Calculations with PBEsol, carried out in VASP, provide the Fermi velocity, density, mean nearest-neighbour distance and formation energy of the 8 crystals of space group P-4m2 listed below.

\begin{tabular}{lrrrr}
\hline
crystal & mean Fermi velocity (×10⁵ m/s) & density (g/cm³) & mean nearest-neighbour distance (Å) & formation energy (eV/atom) \\
\hline
Sn3C & 8.16 & 6.46 & 2.439 & 0.60 \\
Co2BrN & 1.46 & 6.46 & 1.959 & 0.13 \\
TiTaC2 & 5.49 & 7.87 & 2.051 & -0.14 \\
ZrTaC2 & 5.66 & 8.27 & 2.103 & -0.17 \\
HfTaC2 & 6.02 & 10.91 & 2.096 & -0.21 \\
Co2NF & 1.90 & 6.27 & 1.837 & -0.46 \\
VFeN2 & 2.21 & 5.66 & 1.850 & -0.64 \\
ZnCuO2 & 1.95 & 5.80 & 1.957 & -0.92 \\
\hline
\end{tabular}

As a rule, though not without exceptions, the crystals with the higher Fermi velocity are also those with the larger mean nearest-neighbour distance. One exception is VFeN2, compared with Co2BrN. Although the Fermi velocity of VFeN2 is higher (2.21 ×10⁵ m/s against 1.46 ×10⁵ m/s), its mean nearest-neighbour distance (1.850 Å) is smaller than that of Co2BrN (1.959 Å). A mean Fermi velocity of 6.33 ×10⁵ m/s is obtained for the 4 crystals that contain carbon, against 1.88 ×10⁵ m/s for all others. At 8.16 ×10⁵ m/s, the Fermi velocity of Sn3C is the highest in this set. That of Co2BrN, at 1.46 ×10⁵ m/s, is the lowest.